The table lists the distance to the site's neighbours and change in volume per atom of 19 point defects in crystals that contain silicon. All values were calculated with MACE-MPA-0+D3(BJ) in MACE.

| crystal | crystal structure | defect | mean distance to neighbours (Å) | change in volume (%) |
|---|---|---|---|---|
| ZnSiO3 | R3m | 4.76% N | 1.77 | -0.2 |
| SiGeO4 | Cmmm | 3.12% N, −1% biaxial strain in the (001) plane | 1.79 | 0.1 |
| TiSi5N8 | Pm | C-doped, cell of 28 atoms | 1.80 | 0.8 |
| Si3Sn2C5 | R3m | B-doped, cell of 30 atoms | 1.82 | -1.9 |
| Si7GeC8 | P3m1 | 14.3% P | 1.86 | -0.4 |
| Si2Ge3SnN8 | Pm | Ga-doped, cell of 42 atoms | 1.94 | 1.4 |
| SiGe5N8 | Pm | Sb-doped, cell of 28 atoms | 1.96 | 2.2 |
| Mg2SiSnO6 | R3 | Sb-doped, cell of 40 atoms | 2.00 | 3.3 |
| SiO2 | P4_2/mnm | Bi-doped, cell of 24 atoms | 2.08 | 10.2 |
| Si5GeN8 | Pm | S-doped, cell of 42 atoms | 2.10 | 2.3 |
| TiSi5C6 | P3m1 | Sc-doped, cell of 48 atoms | 2.13 | 1.0 |
| SnSiO4 | P2 | 4.17% Cl | 2.16 | 4.3 |
| Zr2TiSiO8 | I-4m2 | Nb-doped, cell of 36 atoms | 2.17 | -1.3 |
| SiSnC2 | P3m1 | 16.7% Bi | 2.30 | 1.6 |
| Si2GeC | I-42d | As-doped, cell of 32 atoms | 2.39 | 0.0 |
| Co8Si7Ge | R3 | Fe-doped, cell of 32 atoms | 2.51 | -0.2 |
| SiGe | wurtzite | 5.56% In | 2.58 | 1.5 |
| MoSi2 | P6_222 | 16.7% P | 2.59 | -0.8 |
| SiSe2 | Ibam | Bi-doped, cell of 48 atoms | 2.79 | 2.5 |

The distance to the site's neighbours ranges from 1.77 Å for ZnSiO3 with 4.76% N to 2.79 Å for Bi-doped SiSe2. The change in volume per atom and the distance to the site's neighbours show no clear relation in this table.